## Computed volume per atom, minimum direct gap and formation energy for crystals that contain tin

The volume per atom, minimum direct gap and formation energy shown here for 14 crystals that contain tin were not measured but calculated, with vdW-DF-cx as implemented in SIESTA. Values of the mean atomic mass were taken from the chemical formula and did not come from the calculations.

```
crystal             mean atomic mass (u)  volume per atom (Å³)  minimum direct gap (eV)  formation energy (eV/atom)
Ti3SnN4Cl4 (Cmm2)                  38.34                  17.5                     1.15                     -1.4998
Zn4Si2GeSnN8 (P1)                  38.82                  11.5                     1.94                     -0.7156
SiSnC2 (P-4m2)                     42.70                  13.2                     2.03                      0.3760
MgSnN2 (I-42d)                     42.76                  14.4                     1.00                     -0.5864
SrCaSn2O6 (P4/mmm)                 46.11                  13.6                     0.95                     -2.2625
ZnSnO2 (P2_1/m)                    54.02                  15.3                     1.79                     -1.3271
GeSnO2 (P4/nmm)                    55.83                  16.1                     1.87                     -1.2835
GeSnO2 (Cmc2_1)                    55.83                  16.0                     1.80                     -1.2932
Si2GeSn (P-4m2)                    61.88                  24.8                     0.21                      0.1211
GeSnS2 (Cmc2_1)                    63.86                  22.7                     0.70                     -0.5936
ZrSn2Pb3O9 (Pmm2)                  72.95                  14.3                     1.73                     -1.9687
GeSnTe2 (Cm)                      111.63                  29.9                     0.40                     -0.2304
GeSnSb4Te8 (C2/m)                 121.37                  31.9                     0.15                     -0.1625
SnBiSbTe4 (R3m)                   137.12                  33.3                     0.25                     -0.2317
```

Among these crystals, Zn4Si2GeSnN8 had the smallest volume per atom (11.5 Å³) and SnBiSbTe4 the largest (33.3 Å³). In most cases, a larger volume per atom was accompanied by a smaller minimum direct gap. An exception to this tendency was GeSnO2 (P4/nmm): its volume per atom was larger than that of SrCaSn2O6 (16.1 Å³ against 13.6 Å³), yet its minimum direct gap was larger (1.87 eV against 0.95 eV). The 3 crystals that contain tellurium had a mean volume per atom of 31.7 Å³, against 16.3 Å³ for the others.